**Point defects in crystals that contain nitrogen: outward shift of the neighbours, defect formation energy and maximum shift of a host atom**

For 11 point defects in crystals that contain nitrogen, the table gives the outward shift of the neighbours, defect formation energy and maximum shift of a host atom as calculated with MACE-MPA-0 in MACE.

```
crystal   crystal structure                                               defect  mean outward shift of neighbours (Å)  defect formation energy (eV)  max. shift of a host atom (Å)
YScInN3                Imm2                   Sc-on-Y antisite, cell of 30 atoms                                 -0.08                        -0.406                           0.08
HfTi2CN2               Imm2                  Ti-on-Hf antisite, cell of 30 atoms                                 -0.04                         0.194                           0.05
Al2GaN3                  Cm            N vacancy (site 3 of 6), cell of 35 atoms                                 -0.04                         5.601                           0.05
ScGaN2                 R-3m                          N vacancy, cell of 27 atoms                                  0.01                         2.991                           0.07
Si2GeN4                  Pm           Ge vacancy (site 2 of 2), cell of 27 atoms                                  0.02                         9.209                           0.09
Zr5HfN6                P2/m            N vacancy (site 4 of 4), cell of 23 atoms                                  0.03                         2.994                           0.03
Ga3InN4              P6_3mc                         Ga vacancy, cell of 31 atoms                                  0.14                         6.324                           0.21
Y2Al3N5                R-3m           Al vacancy (site 1 of 2), cell of 39 atoms                                  0.16                         5.710                           0.23
Si3Ge3N8                P-6  N vacancy (next to 2 Ge and 1 Si), cell of 27 atoms                                  0.16                         2.831                           0.83
AlGaInN3               Pmm2                         Ga vacancy, cell of 23 atoms                                  0.19                         7.303                           0.21
SiGeSnN4               Imma                         Sn vacancy, cell of 27 atoms                                  0.22                         5.110                           0.49
```

A larger outward shift of the neighbours mostly goes with a larger maximum shift of a host atom in this table. The N vacancy in Zr5HfN6 goes against this tendency. Its outward shift of the neighbours is larger than that of the Sc-on-Y antisite in YScInN3 (0.03 Å against -0.08 Å), yet its maximum shift of a host atom, 0.03 Å, is smaller than the 0.08 Å of the Sc-on-Y antisite in YScInN3. The N vacancy in Si3Ge3N8 has the largest maximum shift of a host atom in the table, 0.83 Å, and the N vacancy in Zr5HfN6 the smallest, 0.03 Å. Averaged over the 3 crystals that contain germanium, the maximum shift of a host atom is 0.47 Å, compared with 0.12 Å for the rest. Defect energies in this section assume neutral defects and atoms exchanged with the pure elements.